The values below were calculated, not measured. They cover density of states near the Fermi level and Fermi velocity for 9 crystals that contain scandium and were obtained with PBEsol in Elk. Relaxation of the structures had been done with r2SCAN, ahead of the calculations listed here. The mean atomic mass was derived from the formula alone.

```
crystal            mean atomic mass (u)  DOS within 0.2 eV of the Fermi level (states/eV per atom)  mean Fermi velocity (×10⁵ m/s)
ScAl2 (P6/mmm)                    32.97                                                        0.4                             5.4
ScRu (CsCl type)                  73.01                                                        0.9                             5.1
MgSc (CsCl type)                  34.63                                                        1.2                             3.1
ScB2 (P6/mmm)                     22.19                                                        0.3                             6.0
MgScZn2 (Heusler)                 50.01                                                        0.4                             7.0
MgScCu2 (Heusler)                 49.09                                                        0.7                             5.0
ScNbC2 (R-3m)                     40.47                                                        0.2                             5.3
MgScAg2 (Heusler)                 71.25                                                        0.7                             5.2
MgScAu2 (Heusler)                115.80                                                        0.5                             7.3
```

In most pairs of crystals, the one with the higher Fermi velocity had the lower density of states near the Fermi level. Against this tendency, MgScAu2 had a higher Fermi velocity than ScNbC2 (7.3 ×10⁵ m/s and 5.3 ×10⁵ m/s) but a higher density of states near the Fermi level (0.5 states/eV per atom and 0.2 states/eV per atom). The Fermi velocity ranged from 3.1 ×10⁵ m/s for MgSc to 7.3 ×10⁵ m/s for MgScAu2.